# A look at crystals that contain aluminium through their minimum direct gaps

Using VASP and the BLYP method, we computed the minimum direct gaps for 13 crystals that contain aluminium, and the table gathers them in one place. The crystal structures used here had been relaxed beforehand with a different method, r2SCAN. Only the mean atomic mass does not come from the calculations, since it is determined by the formula.

| crystal | structure | mean atomic mass (u) | minimum direct gap (eV) |
|---|---|---|---|
| LaAl2AsO6 | R32 | 36.4 | 1.3 |
| Al7Sb3As4 | R3m | 61.0 | 0.6 |
| LaYAl2O6 | R32 | 37.8 | 4.6 |
| LaAl2BiO6 | R32 | 49.8 | 2.9 |
| LaYAl2O6 | I-42m | 37.8 | 3.8 |
| Al2In2As3P | Amm2 | 67.4 | 0.8 |
| LaAl2BiO6 | I-42m | 49.8 | 2.7 |
| AlGaIn2P4 | R3m | 56.3 | 0.9 |
| AlGaIn2P4 | Cm | 56.3 | 1.2 |
| ScAlN2 | Pna2_1 | 25.0 | 3.1 |
| LaScAl2O6 | R32 | 33.4 | 3.8 |
| LaScAl2O6 | I-42m | 33.4 | 3.1 |
| AlAgO2 | R-3m | 41.7 | 3.1 |

- The minimum direct gap ranges from 0.6 eV for Al7Sb3As4 up to 4.6 eV for LaYAl2O6 (R32).
- As a rule of thumb, the mean atomic mass runs against the minimum direct gap here. A crystal whose minimum direct gap is larger mostly has a mean atomic mass that is lower.
- One exception is LaYAl2O6 (R32). Its minimum direct gap of 4.6 eV is larger than the 3.1 eV of ScAlN2, but its mean atomic mass, at 37.8 u, is higher than that of ScAlN2, at 25.0 u.
- The 3 crystals that contain arsenic have a mean minimum direct gap of 0.9 eV, while the rest average 2.9 eV.